We calculate the net spin moment per atom and degree of spin polarisation near the Fermi level of 7 crystals that contain manganese with r2SCAN in the unnamed plane-wave code and collect the values in the table below. All structures were relaxed with PBEsol before these calculations.

| crystal | structure | net moment per atom (μB) | degree of spin polarisation (%) |
|---|---|---|---|
| ThMnSe3 | Cmcm | 0.995 | 6.52 |
| MnCuTe2 | P4/mmm | 1.094 | 16.71 |
| Ba2Mn3As2O2 | I4/mmm | 1.097 | 24.00 |
| VMnB2 | Amm2 | 0.504 | 31.32 |
| MnFeNi5Pt | Immm | 1.327 | 35.72 |
| MnFeNi6 | Fm-3m | 1.346 | 37.84 |
| MnFeNiPt | P4mm | 1.960 | 45.98 |

A larger net spin moment per atom tends to go with a higher degree of spin polarisation near the Fermi level. MnCuTe2 breaks the pattern relative to VMnB2. Its net spin moment per atom is larger (1.094 μB against 0.504 μB), and still its degree of spin polarisation near the Fermi level is lower (16.71 % against 31.32 %). The mean net spin moment per atom is 1.544 μB for the 3 crystals that contain iron and 0.922 μB for all others.